We calculated the linear thermal expansion coefficient at 300 K, bulk modulus and mean nearest-neighbour distance of 11 crystals of two elements with PBEsol in Quantum ESPRESSO. The table reports the results.

| crystal | linear thermal expansion at 300 K (×10⁻⁶/K) | bulk modulus (GPa) | mean nearest-neighbour distance (Å) |
|---|---|---|---|
| RuO2 (rutile) | 3.1 | 285.64 | 1.93 |
| CuPd (CsCl type) | 12.0 | 189.57 | 2.56 |
| TiB2 (P6/mmm) | 4.6 | 266.08 | 1.95 |
| NbRh3 (Cu3Au type) | 7.3 | 283.93 | 2.72 |
| CaCl2 (Pnnm) | 23.0 | 21.96 | 2.72 |
| InBr (Cmcm) | 41.1 | 22.57 | 2.99 |
| OsO2 (rutile) | 2.5 | 311.27 | 1.95 |
| Al2Cu (Immm) | 18.9 | 108.07 | 2.67 |
| Na2Te (antifluorite) | 27.0 | 20.21 | 3.14 |
| SrSi2 (I4_1/amd) | 14.1 | 59.27 | 2.60 |
| Al4C3 (R-3m) | 5.8 | 165.58 | 1.97 |

Crystals with a larger linear thermal expansion coefficient at 300 K tend to have a lower bulk modulus. CuPd and Al4C3 form an exception. The linear thermal expansion coefficient at 300 K of CuPd (12.0 ×10⁻⁶/K) is larger than that of Al4C3 (5.8 ×10⁻⁶/K). Even so, the bulk modulus of CuPd (189.57 GPa) is higher than that of Al4C3 (165.58 GPa).